The distance to the site's neighbours, change in volume per atom and substitution energy of cadmium-doped crystals

Using UPET 0.3.1 with PET-MAD-S 1.6, the distance to the site's neighbours, change in volume per atom and substitution energy were computed for 8 cadmium-doped crystals. The table below summarises the results.

| crystal | crystal structure | defect | mean distance to neighbours (Å) | change in volume (%) | substitution energy (eV) |
|---|---|---|---|---|---|
| ScGaInSb3 | I4mm | Cd-doped, cell of 30 atoms | 2.9621 | −0.32 | 0.270 |
| Al4AsP3 | Amm2 | Cd-doped, −1.2% biaxial strain in the (001) plane, cell of 32 atoms | 2.5192 | 1.00 | 1.564 |
| Al2GaInSb4 | Amm2 | Cd-doped, cell of 32 atoms | 2.7996 | 0.86 | 0.277 |
| Pd2Si | I4/mmm | Cd-doped, +1.5% biaxial strain in the (001) plane, cell of 24 atoms | 2.7610 | 1.44 | 2.142 |
| Al2Ru | I4/mmm | Cd-doped, cell of 48 atoms | 2.8439 | 0.90 | 1.735 |
| Al2In2AsP3 | Pmm2 | Cd-doped, cell of 32 atoms | 2.5579 | 1.32 | 1.233 |
| Mg3Ag13 | P4mm | Cd-doped, cell of 32 atoms | 2.9498 | 0.62 | −0.024 |
| InHgPt | P3m1 | Cd-doped, cell of 36 atoms | 2.8464 | −0.05 | 0.410 |

Crystals with a larger change in volume per atom tended to have a higher substitution energy as well. Compared with Cd-doped Al2Ru, Cd-doped Al2In2AsP3 had a larger change in volume per atom, 1.32 % against 0.90 %, and yet a lower substitution energy, 1.233 eV against 1.735 eV, contrary to the tendency.

The highest substitution energy in the table was that of Cd-doped Pd2Si (2.142 eV), and the lowest was that of Cd-doped Mg3Ag13 (−0.024 eV). A mean substitution energy of 0.547 eV was found for the 4 crystals that contain indium, against 1.354 eV for the rest.

The defects carried no charge, and their energies were taken relative to the pure elements with which atoms were exchanged.